The table lists the density, mean nearest-neighbour distance and formation energy of 10 crystals that contain sulfur, which we calculate with MACE-MPA-0 in MACE. Unlike the other columns, the mean atomic mass depends only on the formula.

| crystal | mean atomic mass (u) | density (g/cm³) | mean nearest-neighbour distance (Å) | formation energy (eV/atom) |
|---|---|---|---|---|
| La8Se3S5O4 (P1) | 79 | 5.56 | 2.616 | -2.70 |
| LiGdSO (P4/nmm) | 53 | 5.38 | 2.345 | -2.47 |
| LiY3TeSeS3 (P-6) | 64 | 2.85 | 2.537 | -1.43 |
| Cd2SeSO8 (C2/m) | 39 | 4.39 | 1.696 | -1.29 |
| Zn4TeS3 (P3m1) | 61 | 4.52 | 2.384 | -0.68 |
| Zn3Cd3SeS5 (P3m1) | 64 | 4.51 | 2.444 | -0.68 |
| TiCu4S4 (I-42m) | 48 | 4.52 | 2.324 | -0.61 |
| BeCd3Se2S2 (P3m1) | 71 | 4.75 | 2.454 | -0.61 |
| VCuS2 (P-3m1) | 45 | 5.12 | 2.429 | -0.55 |
| Cu3BiS4 (P-43m) | 66 | 5.35 | 2.338 | -0.22 |

Crystals with a larger mean nearest-neighbour distance mostly have a higher mean atomic mass as well. VCuS2 and Cu3BiS4 run against this tendency: VCuS2 has the larger mean nearest-neighbour distance of the two (2.429 Å against 2.338 Å), yet its mean atomic mass, 45 u, is lower than that of Cu3BiS4, 66 u. Compare Zn3Cd3SeS5 and VCuS2: the mean nearest-neighbour distance is almost equal (2.444 Å, 2.429 Å), whereas the mean atomic mass differs clearly (64 u, 45 u).